The table lists the lattice parameter c, mean nearest-neighbour distance and Fermi velocity of 10 crystals of the NiAs type, all calculated with PBEsol in GPAW.

| crystal | c (Å) | mean nearest-neighbour distance (Å) | mean Fermi velocity (×10⁵ m/s) |
|---|---|---|---|
| FeP | 4.99 | 2.27 | 3.1 |
| FeSi | 7.00 | 2.34 | 3.2 |
| ScSe | 6.60 | 2.71 | 3.4 |
| NiSe | 5.11 | 2.46 | 4.2 |
| ZnTe | 6.59 | 2.83 | 5.7 |
| CoS | 5.05 | 2.29 | 3.1 |
| LaI | 9.48 | 3.27 | 3.9 |
| CdAu | 5.44 | 2.77 | 11.1 |
| HgTe | 7.28 | 3.02 | 7.1 |
| ScS | 6.35 | 2.59 | 4.1 |

Crystals with a larger lattice parameter c mostly have a larger mean nearest-neighbour distance as well. Compare FeSi and CdAu: the lattice parameter c is 7.00 Å for FeSi and 5.44 Å for CdAu, while the mean nearest-neighbour distance is 2.34 Å and 2.77 Å. Against the tendency, the mean nearest-neighbour distance of FeSi is smaller. The lattice parameter c spans from 4.99 Å for FeP to 9.48 Å for LaI.